### Birefringence and electronic permittivity for a set of crystals of four elements

We consider here 6 crystals of four elements, whose birefringence and electronic permittivity were computed with r2SCAN+D3(BJ) in the unnamed code and are listed in the table that follows. Structural relaxation had been carried out in advance with r2SCAN. Unlike the other columns, the mean atomic mass is fixed by the formula alone and was not calculated. The calculations leave open whether every crystal considered here can be produced, and certain of them are known only as hypothetical structures.

| crystal | structure | birefringence, extraordinary less ordinary index | mean atomic mass (u) | electronic relative permittivity |
|---|---|---|---|---|
| GaAgSiSe4 | I-4 | -0.0070 | 74.5 | 6.540 |
| Ca2AuBrO2 | R-3m | -0.0382 | 64.8 | 4.029 |
| LiGaSiSe4 | I-4 | 0.0472 | 60.1 | 5.434 |
| Zn2BeSe2S | P3m1 | 0.0095 | 55.0 | 5.832 |
| KNa2SbS4 | I-42m | -0.0100 | 41.9 | 4.050 |
| Mg2GeSnO6 | R3 | -0.0920 | 33.6 | 3.494 |

On the whole, crystals with a higher electronic permittivity also have a higher birefringence, though the tendency is not without exceptions. The tendency does not hold for GaAgSiSe4 and LiGaSiSe4. Although the electronic permittivity of GaAgSiSe4 is higher (6.540 as against 5.434), its birefringence of -0.0070 is lower than the 0.0472 of LiGaSiSe4. A mean electronic permittivity of 5.935 is found for the 3 crystals that contain selenium, and one of 3.858 for the remaining crystals. The extremes of electronic permittivity are found in GaAgSiSe4 (6.540) and Mg2GeSnO6 (3.494).